# Comparing crystals that contain titanium by volume per atom, Fermi velocity and formation energy

In this example, SIESTA and PBEsol were used to calculate the volume per atom, Fermi velocity and formation energy for 7 crystals that contain titanium, and the results are collected in the table below. The mean atomic mass in the table is not a calculated result. It follows directly from the chemical formula.

```
crystal  structure  mean atomic mass (u)  volume per atom (Å³)  mean Fermi velocity (×10⁵ m/s)  formation energy (eV/atom)
TiWN2        P-6m2                  64.9                   9.8                            2.42                      -1.430
TiSnPbC       P3m1                  96.4                  21.0                            2.76                       0.532
TiGeSnC       P3m1                  62.8                  18.6                            2.78                       0.511
TiCu          R-3m                  55.7                  13.8                            3.41                       0.118
TiW3          R-3m                 149.8                  15.6                            4.88                      -0.074
Ti2CN         R-3m                  30.4                   9.7                            6.19                      -1.611
TiNbN2      P4/mmm                  42.2                  10.0                            8.40                      -1.788
```

The highest formation energy belongs to TiSnPbC, at 0.532 eV/atom. At the other end sits TiNbN2, whose formation energy of -1.788 eV/atom is the lowest in the table. Next, compare formation energy and volume per atom. In this table, a higher formation energy usually goes along with a larger volume per atom.

Exceptions do occur, such as TiWN2 compared with TiNbN2. With -1.430 eV/atom against -1.788 eV/atom, TiWN2 has the higher formation energy, but its volume per atom (9.8 Å³) is smaller than that of TiNbN2 (10.0 Å³). Splitting the table into two groups helps. Those that contain nitrogen, 3 crystals in all, average -1.610 eV/atom in formation energy, compared with 0.272 eV/atom for the rest.